Calculated mean nearest-neighbour distance and band gap of 19 crystals that contain sodium are given below. Method: r2SCAN. Program: VASP 6.6.1.

```
crystal       structure  mean nearest-neighbour distance (Å)  band gap (eV)
KNaPb7             P3m1                                 3.37           0.00
NaLaBiI          P4/mmm                                 3.28           0.25
Na9Sn4             Cmcm                                 3.11           0.00
Na4Li8Hg3Pb       Pm-3m                                 2.98           0.00
NaSc2AgTe3Se     P4/mmm                                 2.93           0.00
Na3P           P6_3/mmc                                 2.87           1.01
NaAu2Br2Cl         P3m1                                 2.81           0.30
NaGe2         CdI2 type                                 2.68           0.00
NaZnP            P4/nmm                                 2.64           1.21
NaCrS2             R-3m                                 2.53           1.68
NaLiTaNbSe6        Amm2                                 2.47           1.04
Na2SrSiS4           I-4                                 2.42           3.08
NaCu2SbS4         I-42m                                 2.38           0.57
BaNaNbBiO6        F-43m                                 2.20           0.00
NaAlO2            Fd-3m                                 2.11           2.05
NaGaO2         P6_3/mmc                                 2.04           1.67
NaNbO3              R3c                                 1.99           3.32
NaNbO3              R-3                                 1.98           4.56
NaN3               C2/m                                 1.49           4.48
```

For Na2SrSiS4 and NaCu2SbS4, mean nearest-neighbour distance is almost the same (2.42 Å, 2.38 Å), while band gap is clearly not (3.08 eV, 0.57 eV). In most cases, the larger the mean nearest-neighbour distance, the smaller the band gap. The tendency does not hold for Na3P and BaNaNbBiO6. Although the mean nearest-neighbour distance of Na3P (2.87 Å) is larger than that of BaNaNbBiO6 (2.20 Å), its band gap (1.01 eV) is larger than that of BaNaNbBiO6 (0.00 eV). The same departure occurs for NaLaBiI relative to NaGe2: with mean nearest-neighbour distance at 3.28 Å against 2.68 Å, the band gap of NaLaBiI is larger, at 0.25 eV against 0.00 eV. The mean band gap is 2.32 eV among the 5 crystals that contain oxygen and 0.97 eV among the others.